**Computed volume per atom and density for a set of crystals of space group Fmmm**

Listed below are 10 crystals of space group Fmmm, each with its volume per atom and density as calculated with PBE in GPAW 26.7.0. Densities from PBE are usually slightly too low, because the volumes it gives are slightly larger than measured. Calculations of this kind do not show whether all of these crystals can be made, and some of them exist only on paper.

| crystal | volume per atom (Å³) | density (g/cm³) |
|---|---|---|
| K5Sr2P3 | 34.3 | 2.2 |
| InTlAsI | 33.4 | 6.5 |
| Ta2Al9W | 15.7 | 6.9 |
| AlCuSn | 18.2 | 6.4 |
| La3Ru8B6 | 14.2 | 8.9 |
| Cs2Ni3Se4 | 28.5 | 4.9 |
| InTlAsBr | 31.0 | 6.3 |
| CsAuIBr2 | 39.9 | 5.1 |
| ZrTi2Cd2Sn2 | 20.6 | 7.5 |
| InTlAsCl | 29.8 | 6.0 |

The density ranges from 2.2 g/cm³ for K5Sr2P3 to 8.9 g/cm³ for La3Ru8B6. Broadly, the density and the volume per atom move in opposite directions, with some exceptions. One exception is InTlAsI: its density is higher than that of Cs2Ni3Se4 (6.5 g/cm³ against 4.9 g/cm³), yet its volume per atom, 33.4 Å³, is larger than that of Cs2Ni3Se4, 28.5 Å³. Density is mean atomic mass over volume per atom, so InTlAsI, with heavier atoms on average (130.26 u against 84.20 u), is denser than Cs2Ni3Se4 even though each of its atoms occupies more space.